On the mean nearest-neighbour distance, formation energy and density of states near the Fermi level of crystals of three elements

For 12 crystals of three elements, the mean nearest-neighbour distance, formation energy and density of states near the Fermi level were computed with VASP using PBEsol. The values are collected in the table below.

| crystal | mean nearest-neighbour distance (Å) | formation energy (eV/atom) | DOS within 0.2 eV of the Fermi level (states/eV per atom) |
|---|---|---|---|
| ZnPbS2 (P-6m2) | 2.66 | −0.28 | 0.127 |
| Mg4AgAs3 (P-6m2) | 2.71 | −0.21 | 0.257 |
| WMo3N4 (P-6m2) | 2.14 | −0.60 | 0.360 |
| VZn4N4 (P-43m) | 1.99 | 0.01 | 0.371 |
| HfTiN2 (R3m) | 2.01 | −1.58 | 0.381 |
| Hf2TiSi6 (C222) | 2.61 | −0.60 | 0.382 |
| InAgSn (Imm2) | 3.03 | 0.04 | 0.394 |
| Ti2NbN3 (Immm) | 2.11 | −1.72 | 0.406 |
| HgSiSb2 (P4/mmm) | 3.03 | 0.24 | 0.419 |
| YCd3Si2 (P6/mmm) | 2.88 | 0.05 | 0.446 |
| Sc2AlCo (P4/mmm) | 2.75 | −0.42 | 0.528 |
| Ti2NiMo (P4/mmm) | 2.64 | −0.29 | 0.913 |

Broadly speaking, mean nearest-neighbour distance and formation energy move together: the crystals whose mean nearest-neighbour distance is larger mostly show a higher formation energy. A comparison of Hf2TiSi6 with VZn4N4 runs the other way. With 2.61 Å against 1.99 Å, the mean nearest-neighbour distance of Hf2TiSi6 is larger, while its formation energy, −0.60 eV/atom against 0.01 eV/atom, is lower.